# Calculated band gaps of crystals that contain barium

For 8 crystals that contain barium, the band gaps were calculated with WC using SIESTA, and the results are given below. Prior to these calculations, all structures were relaxed with r2SCAN. Unlike the other columns, the mean atomic mass is determined by the composition alone and does not come from the calculations.

```json
[
  {"crystal": "BaCaZr2O6 (P4/mmm)", "band gap (eV)": 3.11, "mean atomic mass (u)": 46},
  {"crystal": "Ba2ZrSnO6 (P4/mmm)", "band gap (eV)": 3.05, "mean atomic mass (u)": 58},
  {"crystal": "BaTiO3 (P4mm)", "band gap (eV)": 1.74, "mean atomic mass (u)": 47},
  {"crystal": "BaSnO3 (cubic perovskite)", "band gap (eV)": 0.43, "mean atomic mass (u)": 61},
  {"crystal": "Ba2LuTaO6 (P4/mmm)", "band gap (eV)": 0.19, "mean atomic mass (u)": 73},
  {"crystal": "BaCaPd4As4 (I4/mmm)", "band gap (eV)": 0.00, "mean atomic mass (u)": 90},
  {"crystal": "Ba3NbSn2O9 (P-3m1)", "band gap (eV)": 0.00, "mean atomic mass (u)": 59},
  {"crystal": "Ba2Sr7 (P-3m1)", "band gap (eV)": 0.00, "mean atomic mass (u)": 99}
]
```

- The mean atomic mass of Ba2ZrSnO6 is 58 u and that of Ba3NbSn2O9 is 59 u, so the two are close in this respect. Their band gap, however, is 3.05 eV and 0.00 eV respectively.
- Crystals with a higher mean atomic mass tend to have a smaller band gap.
- An exception to this tendency is Ba2LuTaO6: its mean atomic mass is higher than that of Ba3NbSn2O9 (73 u against 59 u), yet its band gap is larger (0.19 eV against 0.00 eV).